Table: ionisation energy, electron affinity, surface energy and band gap of films that contain silicon

Runs in GPAW 26.7.0 with PBEsol gave the ionisation energy, electron affinity, surface energy and band gap of the 8 films that contain silicon listed in the table.

| crystal | crystal structure | film | ionisation energy (eV) | electron affinity (eV) | surface energy (J/m²) | band gap (eV) |
|---|---|---|---|---|---|---|
| SiO2(100) | P4_32_12 | 5.0 Å | 8.36 | 2.3 | 0.65 | 6.10 |
| ZrSiO4(100) | I4_1/amd | 9.9 Å | 7.49 | 3.3 | 0.96 | 4.22 |
| MgSiO3(100) | C2/m | 15.5 Å | 6.57 | 3.3 | 1.11 | 3.31 |
| MgSiN2(100) | Pna2_1 | 10.6 Å | 4.85 | 2.6 | 2.02 | 2.25 |
| MgSiAs2(11-20) | P3m1 | 4.0 Å | 5.49 | 4.2 | 0.35 | 1.32 |
| Si2GeC(010) | Cm | 3.4 Å | 4.94 | 4.1 | 0.67 | 0.85 |
| NaAlSi(100) | P4/nmm | 4.1 Å | 3.24 | 2.8 | 0.70 | 0.41 |
| CsSi(001) | Cmcm | 7.8 Å | 2.34 | 2.1 | 0.36 | 0.27 |

The band gap was largest for SiO2(100) (6.10 eV) and smallest for CsSi(001) (0.27 eV). A larger band gap tended to go with a higher ionisation energy in this table. Against this tendency, the ionisation energy of MgSiN2(100) (4.85 eV) was lower than that of MgSiAs2(11-20) (5.49 eV), even though MgSiN2(100) had the larger band gap (2.25 eV against 1.32 eV). The mean band gap was 4.54 eV among the 3 crystals that contain oxygen and 1.02 eV among the rest.